The table below lists band gap, electron affinity and surface energy for 13 films that contain aluminium. All values were calculated with PBEsol in Quantum ESPRESSO 7.5.

\begin{tabular}{lrrrrr}
\hline
crystal & crystal structure & film & band gap (eV) & electron affinity (eV) & surface energy (J/m²) \\
\hline
Al5As4P(100) & I-4m2 & 4.0 Å & 1.878 & 3.77 & 0.7 \\
AlPO4(110) & C222\_1 & 10.2 Å & 5.140 & 3.02 & 0.9 \\
Al2AsP(11-20) & R3m & 17.7 Å & 0.897 & 4.56 & 0.9 \\
Al2BP3(100) & I-4m2 & 3.6 Å & 1.313 & 3.98 & 0.8 \\
AlGaInN3(100) & P2\_1 & 4.9 Å & 0.820 & 4.32 & 1.8 \\
AlP(11-20) & wurtzite & 5.8 Å & 1.233 & 4.56 & 1.0 \\
Al4AsP3(11-20) & R3m & 5.9 Å & 0.276 & 5.24 & 1.0 \\
AlInAs2(11-20) & R3m & 4.2 Å & 1.694 & 3.71 & 0.5 \\
Li2VAlO4(100) & Pmmn & 4.0 Å & 0.520 & 2.21 & 0.7 \\
Al2B3P5(010) & Cm & 6.8 Å & 0.695 & 4.79 & 1.1 \\
Al4GaP5(100) & I-4 & 8.6 Å & 0.641 & 4.91 & 1.5 \\
Al2BSbAs2(100) & Imm2 & 7.8 Å & 0.680 & 4.58 & 0.8 \\
AlGaO3(001) & C2/m & 16.7 Å & 1.947 & 4.76 & 1.3 \\
\hline
\end{tabular}

The electron affinity is largest for Al4AsP3(11-20) (5.24 eV) and smallest for Li2VAlO4(100) (2.21 eV). Crystals with a larger electron affinity tend to have a higher surface energy as well. For Al4AsP3(11-20) and AlGaInN3(100) the pattern is reversed: Al4AsP3(11-20) leads in electron affinity (5.24 eV against 4.32 eV), yet its surface energy is lower (1.0 J/m² against 1.8 J/m²).